### Ionisation energy, minimum direct gap and electron affinity across films that contain tellurium

What this table holds is the ionisation energy, minimum direct gap and electron affinity of 8 films that contain tellurium. None of it is measured: every value comes from rSCAN calculations run in VASP. All crystal structures had been relaxed with r2SCAN before these calculations were run.

<table>
<tr><th>crystal</th><th>crystal structure</th><th>film</th><th>ionisation energy (eV)</th><th>minimum direct gap (eV)</th><th>electron affinity (eV)</th></tr>
<tr><td>YTeCl(11-20)</td><td>P6_3mc</td><td>8.5 Å</td><td>5.60</td><td>2.24</td><td>3.48</td></tr>
<tr><td>HgCdTe2(11-20)</td><td>P3m1</td><td>4.6 Å</td><td>5.65</td><td>2.18</td><td>3.46</td></tr>
<tr><td>BeCd4Te3Se2(010)</td><td>Cm</td><td>8.7 Å</td><td>5.83</td><td>1.97</td><td>3.86</td></tr>
<tr><td>Mg5Te3Se2(100)</td><td>C2/m</td><td>13.7 Å</td><td>5.47</td><td>1.69</td><td>3.78</td></tr>
<tr><td>Sc2Ge2Te4Se(010)</td><td>Cm</td><td>11.5 Å</td><td>5.16</td><td>1.43</td><td>3.84</td></tr>
<tr><td>Sc2GeTe4(100)</td><td>I-4m2</td><td>5.8 Å</td><td>5.14</td><td>1.38</td><td>4.20</td></tr>
<tr><td>Pb4Te3S(100)</td><td>C2/m</td><td>21.8 Å</td><td>5.31</td><td>1.09</td><td>4.27</td></tr>
<tr><td>ZnHg2Te3(010)</td><td>Imm2</td><td>13.8 Å</td><td>5.23</td><td>0.89</td><td>4.33</td></tr>
</table>

Of all the crystals here, the minimum direct gap is largest for YTeCl(11-20) (2.24 eV) and smallest for ZnHg2Te3(010) (0.89 eV). On the whole, the larger the electron affinity, the smaller the minimum direct gap, as a rule rather than without fail. An exception is YTeCl(11-20): its electron affinity is larger than that of HgCdTe2(11-20) (3.48 eV against 3.46 eV), yet its minimum direct gap is larger (2.24 eV against 2.18 eV).